For this numerical experiment the density and volume per atom of 16 crystals that contain cadmium were calculated with PBE, using VASP 6.6.1, and the results are collected in the following table. The mean atomic mass listed for each crystal follows from its formula alone and does not come from the calculations.

```
crystal,structure,density (g/cm³),volume per atom (Å³),mean atomic mass (u)
Hf3Cd,Fm-3m,12.5,21.49,162
Cd7S,P-6m2,7.5,22.70,102
Cd2SeO,R-3m,7.2,18.35,80
NdCdC,P4/mmm,7.2,20.56,90
CdTeSe4,P6/mmm,6.4,24.18,93
Cd4S,Im-3m,6.2,25.64,96
Cd3Hg2Se5,I-4m2,6.2,30.25,113
Cd2Se3,R-3m,5.9,26.16,92
Mg2Cd3Te,P6mm,5.4,26.14,86
MgCd2O3,P4mm,5.1,16.11,50
MgCdO,P-6m2,4.9,17.08,51
CdF3,Pmmn,4.5,15.72,42
ZnCdSe2,P6/mmm,4.4,31.60,84
Mg2CdSe3,P3m1,4.0,27.87,66
CdO3,ReO3 type,3.7,18.21,40
Be3CdS2,P4/mmm,3.2,17.79,34
```

The density of Hf3Cd, 12.5 g/cm³, is the highest in the set, whereas that of Be3CdS2, 3.2 g/cm³, is the lowest. A general tendency emerges from the data, in that a higher mean atomic mass is usually found in crystals with a higher density. One pair that departs from this trend is Cd2SeO and Cd2Se3. Although the density of Cd2SeO is higher (7.2 g/cm³ compared with 5.9 g/cm³), its mean atomic mass of 80 u is lower than the 92 u found for Cd2Se3. Although its atoms are heavier, Cd2Se3 is the less dense of the two, because they take up more room: the volume per atom is 26.16 Å³, against 18.35 Å³ for Cd2SeO. As density is the mean atomic mass divided by the volume per atom, the larger volume accounts for the result.